The density, Fermi velocity and band gap of 6 crystals of space group R3m that contain oxygen were calculated with PBEsol in VASP 6.6.1, and the results are collected in the following table.

```
crystal  density (g/cm³)  mean Fermi velocity (×10⁵ m/s)  band gap (eV)
CdGeCO             5.885                            3.15          0.000
TiWCO             10.398                            6.13          0.000
YAuSeO             8.557                            2.60          0.000
AlCuO2             4.620                            1.17          0.000
CuPtSeO           10.496                            3.83          0.000
HfPbO2             9.574                            5.79          0.000
```

Broadly speaking, the crystals with a higher density are also those with a higher Fermi velocity, though the link is a tendency rather than a rule. One exception is YAuSeO compared with CdGeCO. Its density of 8.557 g/cm³ exceeds the 5.885 g/cm³ of CdGeCO, while its Fermi velocity of 2.60 ×10⁵ m/s is lower than the 3.15 ×10⁵ m/s of CdGeCO. The crystals TiWCO and CuPtSeO have nearly the same density, 10.398 g/cm³ and 10.496 g/cm³, yet their Fermi velocity differs clearly: 6.13 ×10⁵ m/s against 3.83 ×10⁵ m/s. Of all the crystals in the table, CuPtSeO has the highest density, 10.496 g/cm³, and AlCuO2 the lowest, 4.620 g/cm³.